## Indium vacancies compared by maximum shift of a host atom, defect formation energy and outward shift of the neighbours

Here are 14 indium vacancies, each with its maximum shift of a host atom, defect formation energy and outward shift of the neighbours as calculated by PBE. The calculations were run in the unnamed plane-wave code.

| crystal | crystal structure | defect | max. shift of a host atom (Å) | defect formation energy (eV) | mean outward shift of neighbours (Å) |
|---|---|---|---|---|---|
| GaInAsN | R3m | In vacancy, cell of 27 atoms | 0.404 | 3.10 | 0.398 |
| InAlN2 | I-42d | In vacancy, cell of 31 atoms | 0.334 | 5.24 | 0.329 |
| In8TeSeS6 | Cm | In vacancy (site 3 of 6), cell of 31 atoms | 0.717 | 3.11 | 0.220 |
| GaIn3N4 | P-43m | In vacancy, cell of 31 atoms | 0.201 | 5.70 | 0.196 |
| GaInO3 | R-3 | In vacancy, cell of 39 atoms | 0.191 | 7.63 | 0.143 |
| Al2GaInO6 | R3 | In vacancy, cell of 39 atoms | 0.249 | 7.49 | 0.091 |
| AlGa3In2N6 | P3m1 | In vacancy (site 1 of 2), cell of 35 atoms | 0.201 | 5.42 | 0.061 |
| In3Cu5O4 | P2 | In vacancy (3-fold site), cell of 23 atoms | 1.439 | 0.39 | -0.031 |
| In4SbAs2P | Amm2 | In vacancy (next to 2 As and 2 P), cell of 31 atoms | 0.265 | 3.19 | -0.170 |
| In2PN | P-4m2 | In vacancy, cell of 31 atoms | 0.795 | 3.20 | -0.170 |
| In4SbAsP2 | Amm2 | In vacancy (next to 2 As and 2 P), cell of 31 atoms | 0.320 | 3.35 | -0.226 |
| InSb | wurtzite | In vacancy, cell of 35 atoms | 0.456 | 2.13 | -0.350 |
| Ta6In5 | P6_3/mmc | In vacancy (next to 8 Ta), cell of 43 atoms | 0.931 | 2.51 | -0.353 |
| In5As3P2 | Imm2 | In vacancy (next to 4 As), cell of 29 atoms | 0.396 | 3.31 | -0.360 |

Crystals with a higher defect formation energy tend to have a smaller maximum shift of a host atom. The tendency does not hold everywhere. Compared with the In vacancy in GaInAsN, the In vacancy in In2PN has a higher defect formation energy (3.20 eV against 3.10 eV) but a larger maximum shift of a host atom (0.795 Å against 0.404 Å).

The In vacancy in InAlN2 and the In vacancy in In4SbAs2P also go against the trend. Although the In vacancy in InAlN2 has the higher defect formation energy of the two (5.24 eV versus 3.19 eV), the maximum shift of a host atom of the In vacancy in InAlN2 is larger: 0.334 Å, compared with 0.265 Å for the In vacancy in In4SbAs2P. No crystal here exceeds the In vacancy in In3Cu5O4 in maximum shift of a host atom, which reaches 1.439 Å, and none falls below the In vacancy in GaInO3, at 0.191 Å. The In vacancy in In4SbAs2P and the In vacancy in In2PN are a near match in defect formation energy (3.19 eV and 3.20 eV) but not in maximum shift of a host atom, which is 0.265 Å for the In vacancy in In4SbAs2P and 0.795 Å for the In vacancy in In2PN. If we separate the 5 crystals that contain gallium from the rest, the mean maximum shift of a host atom comes to 0.249 Å for that group and 0.628 Å for the others.